# The density and mean nearest-neighbour distance of crystals of space group Pmn2_1

For 15 crystals of space group Pmn2_1, the density and mean nearest-neighbour distance were calculated with PET-MAD-S 1.6 in UPET. The values are collected in the following table. The mean atomic mass requires no calculation, since it is determined by the formula alone.

```
crystal,density (g/cm³),mean atomic mass (u),mean nearest-neighbour distance (Å)
ZnSiP2,3.39,39,2.234
Li2CdSnS4,3.39,47,2.425
Al2AsN,3.85,36,2.034
MgCuSe2,4.39,61,2.426
GaBPN,4.47,31,1.771
BaSrF4,5.08,50,2.517
Zr2SiGe,6.44,71,2.634
CdPbS2,6.47,96,2.686
GaInN2,6.62,53,1.991
TiMoP,6.79,58,2.455
RuCS,6.80,48,1.861
Tl2Ag2AsCl,7.27,122,2.681
Ni4SiGe,8.38,56,2.335
CoPdGe2,8.88,78,2.390
Pd2GeSn,9.42,101,2.582
```

Crystals with a higher mean atomic mass tend to have a higher density as well. The trend does not hold for MgCuSe2 and RuCS. Although the mean atomic mass of MgCuSe2 is higher, at 61 u compared with 48 u, its density is lower: 4.39 g/cm³ against 6.80 g/cm³.

Density equals mean atomic mass over volume per atom, so the larger volume per atom of MgCuSe2, 23.23 Å³ against 11.81 Å³ for RuCS, makes it the less dense crystal despite its heavier atoms. Of the crystals in the table, 4 contain germanium. Their mean density is 8.28 g/cm³, against 5.32 g/cm³ for the others.